Calculations with PBE+U, carried out in VASP 6.6.1, gave the formation energy and net spin moment per atom of 12 crystals of space group P2_1/m shown in the table.

```
crystal     formation energy (eV/atom)  net moment per atom (μB)
EuMoB3                           −0.33                     1.433
VMn2NiO6                         −1.89                     0.700
Mn2P3O10                         −2.52                     0.600
CrWO3F2                          −2.46                     0.571
Ba2MnAs2O9                       −2.36                     0.214
CrCuO2F2                         −1.87                     0.167
VCoP2O8                          −2.42                     0.167
Nb2NiPb2O8                       −2.25                     0.154
YVF7                             −3.71                     0.111
CdFe2GeO5                        −1.64                     0.000
Ca2CrSbO6                        −2.69                     0.000
MgCoO2                           −2.15                     0.000
```

A comparison of the net spin moment per atom with the formation energy revealed no systematic connection for these crystals.